### Density and volume per atom across a set of crystals that contain copper

Using VASP with PBE, the density and volume per atom were calculated for 9 crystals that contain copper. The table below shows what came out. The mean atomic mass is given for reference. It follows from the formula and is not something the calculations produce.

```
crystal,structure,density (g/cm³),volume per atom (Å³),mean atomic mass (u)
Al5Cu,P4/mmm,3.535,15.538,33.1
Al3Cu,Cu3Au type,3.956,15.164,36.1
BaCu2PCl,I4mm,4.434,24.778,66.2
InTlCu2Se2S2,P-4,5.726,24.226,83.5
Ba2LuCu3O6,P4/mmm,6.758,15.075,61.4
Lu2Ga8Cu,P4/mmm,7.993,18.343,88.3
CuPdSn2,Pnnm,8.440,20.039,101.8
Cd5Cu2,P6_3/mmc,8.569,19.078,98.4
Cu2Pt,P-3m1,13.268,13.440,107.4
```

Among these crystals, the volume per atom is largest for BaCu2PCl, where it reaches 24.778 Å³. It is smallest for Cu2Pt, at 13.440 Å³. It is natural to ask whether the density and the volume per atom are linked. For the crystals in this table, there is no clear sign that they are. Density can be written as the mean atomic mass divided by the volume per atom. When we use u for the mass and Å³ for the volume, the factor 1.6605 turns this ratio into g/cm³.